# Calculated density of states near the Fermi level, Fermi velocity and degree of spin polarisation near the Fermi level of crystals that contain vanadium

Calculations with PW91 in SIESTA 5.4.2 provided the density of states near the Fermi level, Fermi velocity and degree of spin polarisation near the Fermi level of the 6 crystals that contain vanadium in the table. Prior to these calculations, the crystal structures were relaxed with PBEsol. The mean atomic mass in the table is determined by the composition alone and is not an output of the calculations.

```
crystal,mean atomic mass (u),DOS within 0.2 eV of the Fermi level (states/eV per atom),mean Fermi velocity (×10⁵ m/s),degree of spin polarisation (%)
VPtSi (half-Heusler),91.37,0.76,1.7,99.5
VNiSi (half-Heusler),45.91,1.27,1.4,86.9
HfV (WC type),114.72,1.32,2.4,53.7
VMnC2 (Amm2),32.48,0.65,3.0,28.7
TiVSi (half-Heusler),42.30,0.98,3.5,21.4
VFeC (P3m1),39.60,0.91,2.3,19.8
```

With 99.5 %, the degree of spin polarisation near the Fermi level of VPtSi is the highest in the set. With 19.8 %, that of VFeC is the lowest. A higher mean atomic mass is mostly accompanied by a higher degree of spin polarisation near the Fermi level in this table. Although the mean atomic mass of HfV (114.72 u) is higher than that of VPtSi (91.37 u), the degree of spin polarisation near the Fermi level of HfV (53.7 %) is lower than that of VPtSi (99.5 %). A mean degree of spin polarisation near the Fermi level of 69.3 % is found for the 3 crystals that contain silicon, and one of 34.1 % for the rest.